Crystals that contain arsenic and their band gap and formation energy

Calculations with VASP at the r2SCAN level furnish the band gap and formation energy of the 10 crystals that contain arsenic collected in the following table.

\begin{tabular}{lrrr}
\hline
crystal & structure & band gap (eV) & formation energy (eV/atom) \\
\hline
TaNbAs2 & Pm & 0.0 & -0.1371 \\
AlIn3As3N & P3m1 & 0.0 & -0.2199 \\
MgGeAs2 & R-3m & 0.0 & -0.1095 \\
InBAsN & P3m1 & 0.0 & -0.1679 \\
Cr3NiAs4 & P-3m1 & 0.0 & -0.3546 \\
Ga2In4As5P & Cm & 0.4 & -0.3977 \\
Zn2Sn2As3P & C2 & 0.5 & -0.2650 \\
Al5InSb2As4 & Pm & 1.0 & -0.4306 \\
Ga3In3AsP5 & P3m1 & 1.0 & -0.4062 \\
Al8As5P3 & Amm2 & 1.7 & -0.6706 \\
\hline
\end{tabular}

A higher formation energy tends to go with a smaller band gap in this table. Compare Zn2Sn2As3P with Cr3NiAs4. With -0.2650 eV/atom against -0.3546 eV/atom, Zn2Sn2As3P has a higher formation energy, yet its band gap of 0.5 eV is larger than the 0.0 eV of Cr3NiAs4. The extremes of formation energy are found in MgGeAs2 (-0.1095 eV/atom) and Al8As5P3 (-0.6706 eV/atom).